Table of density and mean nearest-neighbour distance for crystals that contain hafnium

For 14 crystals that contain hafnium, the table gives density and mean nearest-neighbour distance as calculated with SevenNet-0 in SevenNet. The mean atomic mass follows directly from each formula.

```
crystal      structure  mean atomic mass (u)  density (g/cm³)  mean nearest-neighbour distance (Å)
HfSi3O8           C2/m                    33             5.94                                1.823
HfTiSi2O8         Cmmm                    34             5.79                                1.839
Hf2GeSnO8         Immm                    56             7.85                                1.992
Hf6SiSnO16        C2/m                    61             8.42                                2.012
YHf2InO7            C2                    61             6.35                                2.018
Zr2HfNbO8         Amm2                    48             7.04                                2.068
Hf3SnO8           Immm                    65             8.52                                2.094
HfRuPb2O6         I4mm                    79             9.63                                2.115
BaSrHfTiO6        Amm2                    55             6.55                                2.116
NaLaHf2O6        I-42m                    61             7.57                                2.176
Hf2TaNb2N5        Imm2                    79            11.62                                2.200
ZrHf3N2           Amm2                   109            11.49                                2.232
ZrHfCN            P2/m                    74             9.87                                2.308
Hf3Nb3Al2C4       P3m1                    76             8.68                                2.348
```

The highest density in the table belongs to Hf2TaNb2N5, 11.62 g/cm³, the lowest to HfTiSi2O8, 5.79 g/cm³. Density and mean atomic mass tend to rise together, with a higher density mostly paired with a higher mean atomic mass. Compare Hf2GeSnO8 with YHf2InO7: density 7.85 g/cm³ against 6.35 g/cm³, mean atomic mass 56 u against 61 u. The density of Hf2GeSnO8 is higher, and still its mean atomic mass is lower. YHf2InO7 has heavier atoms than Hf2GeSnO8 and is still less dense. Each atom of YHf2InO7 occupies 15.993 Å³, each atom of Hf2GeSnO8 only 11.922 Å³, and this difference in volume decides the density. Averaged over the 3 crystals that contain nitrogen, the density is 10.99 g/cm³, against 7.49 g/cm³ for the others.